**Calculated density, electron–phonon coupling constant, Fermi velocity and Drude plasma energy of crystals that contain zinc**

This table collects calculated density, electron–phonon coupling constant, Fermi velocity and Drude plasma energy for 7 crystals that contain zinc, obtained with PBEsol as implemented in the unnamed plane-wave code.

| crystal | structure | density (g/cm³) | electron–phonon coupling λ | mean Fermi velocity (×10⁵ m/s) | Drude plasma energy (eV) |
|---|---|---|---|---|---|
| Zn2InN | R-3m | 7.314 | 0.81 | 6.1 | 5.185 |
| ZnPt3 | Cu3Au type | 18.564 | 0.50 | 4.5 | 6.467 |
| TiZn3 | Cu3Au type | 7.073 | 0.36 | 3.7 | 4.883 |
| ZnPt | WC type | 15.118 | 0.31 | 7.1 | 7.729 |
| ZnNiSb | half-Heusler | 8.138 | 0.30 | 8.6 | 6.718 |
| Mg2Zn | antifluorite | 2.900 | 0.29 | 9.2 | 7.388 |
| ZnCu | Pmma | 8.699 | 0.26 | 11.5 | 9.405 |

Across the table, Fermi velocity and electron–phonon coupling constant tend to move in opposite directions: where the Fermi velocity is higher, the electron–phonon coupling constant is mostly smaller. Compared with TiZn3, Zn2InN has the higher Fermi velocity (6.1 ×10⁵ m/s against 3.7 ×10⁵ m/s), but its electron–phonon coupling constant, 0.81, is larger than the 0.36 of TiZn3. The electron–phonon coupling constant ranges from 0.26 for ZnCu to 0.81 for Zn2InN.